Calculations with PBEsol in GPAW gave density of states near the Fermi level and formation energy for 13 crystals of space group Pmmm that contain boron, as tabulated below.

\begin{tabular}{lrr}
\hline
crystal & DOS within 0.2 eV of the Fermi level (states/eV per atom) & formation energy (eV/atom) \\
\hline
TiMoB4 & 0.3 & -0.7624 \\
YTaB4 & 0.1 & -0.7558 \\
HfMoB4 & 0.4 & -0.7126 \\
YVB4 & 0.2 & -0.6181 \\
NbMoB4 & 0.4 & -0.5761 \\
MgHfB4 & 0.2 & -0.5598 \\
MgTiB4 & 0.3 & -0.5591 \\
VMoB4 & 0.4 & -0.5562 \\
TaMoB4 & 0.4 & -0.5349 \\
ZrAlB4 & 0.2 & -0.5029 \\
ZnInB4 & 0.2 & 0.4328 \\
ZnSnB4 & 0.2 & 0.4751 \\
ZnPbB4 & 0.3 & 0.6109 \\
\hline
\end{tabular}

The data show no consistent pattern between density of states near the Fermi level and formation energy.